**Data brief on crystals that contain yttrium: density and volume per atom**

This brief covers 8 crystals that contain yttrium. The density and volume per atom in the table come from my PET-MAD-S 1.6 calculations in UPET. I took the mean atomic mass from the formula, not from the calculations.

```
crystal,structure,density (g/cm³),mean atomic mass (u),volume per atom (Å³)
YAlAg2H8,I-4,4.5,28,10.4
Ba2YNbO6,Fm-3m,6.1,55,15.1
Y5Sb3,P6_3/mcm,6.1,101,27.6
YN,P6_3/mmc,5.0,51,17.2
Y3AlN4,Cmmm,5.5,44,13.3
YSc2N3,P-3m1,4.9,37,12.4
YTe,rock salt,6.2,108,29.1
Y2Ge2O7,Fd-3m,5.9,40,11.1
```

Where the mean atomic mass is higher, the volume per atom is usually larger too. Compare Ba2YNbO6 with YN: Ba2YNbO6 has the higher mean atomic mass (55 u versus 51 u), but a volume per atom (15.1 Å³) that is smaller than that of YN (17.2 Å³). For volume per atom, the range runs from 10.4 Å³ for YAlAg2H8 up to 29.1 Å³ for YTe.